**Sheets that contain scandium and their interlayer binding energy and band gap**

The interlayer binding energy and band gap were calculated for 7 sheets that contain scandium. The method is PBE+D3(BJ). The program is VASP.

| crystal | form | binding energy of the two layers (J/m²) | band gap (eV) |
|---|---|---|---|
| ScGaS3 | parallel, S over Ga | 0.342 | 0.00 |
| ScBiTeSe2 | turned 180°, Te over Sc | 0.361 | 0.18 |
| ScSbTe3 | turned 180°, Te over Te | 0.265 | 0.15 |
| Sc2Te2Se | parallel, Te over Te | 0.400 | 0.43 |
| ScInTe2S | parallel, S over Te | 0.245 | 0.00 |
| ScSbTe2Se | parallel, Te over Se | 0.444 | 0.00 |
| Sc2CdSe4 | turned 180°, Se over Sc | 0.304 | 1.08 |

The mean band gap is 0.42 eV for the crystals that contain selenium. There are 4 of them. The mean for all other crystals is 0.05 eV. Knowing the interlayer binding energy does not help to predict the band gap in this set.